Each row is one of 12 crystals that contain sulfur, and the columns give its maximum zone-centre phonon frequency without LO shift, shear modulus and volume per atom as calculated with PET-OMAD-S using UPET.

```
crystal            max. phonon at Γ, no LO shift (cm⁻¹)  shear modulus (GPa)  volume per atom (Å³)
Zn3BeS4 (P3m1)                                      583                 37.0                17.978
TiSnS4 (I-4)                                        418                  8.7                25.680
Pt5S4 (P2_1/c)                                      379                 59.0                16.433
Mg2HgS3 (P3m1)                                      360                 16.0                23.426
ZnCuAgGeS4 (I-4)                                    357                 26.3                19.480
In4SeS5 (C2)                                        327                 23.3                22.543
ZnHgS2 (Cm)                                         326                 22.4                22.061
ZnCd3SeS3 (R3m)                                     285                 19.8                24.039
Cd2Hg2SeS3 (P3m1)                                   280                 14.6                25.859
SrCa3S (Pm-3m)                                      226                 12.3                35.852
CdPb3Se3S (R3m)                                     197                 20.9                26.111
Ga2TeS (R-3m)                                       157                 18.2                20.960
```

The shear modulus ranges from 8.7 GPa for TiSnS4 up to 59.0 GPa for Pt5S4. In most cases a crystal with a larger volume per atom than another has a lower shear modulus. An exception is CdPb3Se3S: its volume per atom is larger than that of Mg2HgS3 (26.111 Å³ against 23.426 Å³), yet its shear modulus is higher (20.9 GPa against 16.0 GPa).